## Computed maximum zone-centre phonon frequency without LO shift, band gap and minimum optical phonon frequency of crystals of space group P6_3/mmc

Calculations with PW91 in SIESTA 5.4.2 supplied the maximum zone-centre phonon frequency without LO shift, band gap and minimum optical phonon frequency shown here for 7 crystals of space group P6_3/mmc.

| crystal | max. phonon at Γ, no LO shift (cm⁻¹) | band gap (eV) | min. optical phonon at Γ (cm⁻¹) |
|---|---|---|---|
| ScInO3 | 627 | 2.1 | 77.4 |
| AlInO3 | 748 | 2.0 | 94.3 |
| GaInO3 | 633 | 1.1 | 87.2 |
| Na3P | 214 | 0.4 | -102.1 |
| ScN | 502 | 0.4 | 220.3 |
| Li2MgSb | 380 | 0.0 | -128.8 |
| Na3Bi | 182 | 0.0 | -51.6 |

Maximum zone-centre phonon frequency without LO shift and band gap tend to rise together here: where the maximum zone-centre phonon frequency without LO shift is higher, the band gap is usually larger too. For AlInO3 (maximum zone-centre phonon frequency without LO shift 748 cm⁻¹, band gap 2.0 eV) and ScInO3 (maximum zone-centre phonon frequency without LO shift 627 cm⁻¹, band gap 2.1 eV), the tendency fails: the higher maximum zone-centre phonon frequency without LO shift belongs to AlInO3, yet its band gap is smaller. Similar maximum zone-centre phonon frequency without LO shift need not mean similar band gap: ScInO3 (627 cm⁻¹, 2.1 eV) and GaInO3 (633 cm⁻¹, 1.1 eV) show this. Imaginary phonon frequencies are listed here as negative numbers. Where one appears, the structure is not stable in this form.